Below, the mean nearest-neighbour distance, energy above the bulk and layer spacing are listed for 9 sheets that contain antimony. These values were obtained from calculations with MACE-MPA-0+D3(BJ) in MACE.

| crystal | form | mean nearest-neighbour distance (Å) | energy above the bulk (J/m²) | layer spacing (Å) |
|---|---|---|---|---|
| Ge3Sb2O9 | 2 layers | 1.79 | 0.75 | 4.8502 |
| InSb2Se4Br | 2 layers | 2.69 | 0.47 | 5.9570 |
| Bi2Sb2Te3S3 | 2 layers | 2.83 | 0.39 | 9.8529 |
| Sb4Te3Se3 | 3 layers | 2.89 | 0.47 | 9.5795 |
| BiSb3Te3Se3 | 2 layers | 2.90 | 0.45 | 9.7870 |
| BiSb3Te4Se2 | 3 layers | 2.99 | 0.44 | 9.8733 |
| InBi2SbTe6 | 2 layers | 3.00 | 0.49 | 10.0338 |
| InBi4SbTe9 | 2 layers | 3.04 | 0.48 | 10.1095 |
| Bi3SbTe6 | 2 layers | 3.06 | 0.49 | 10.1832 |

No clear relation between the mean nearest-neighbour distance and the energy above the bulk can be seen in this table.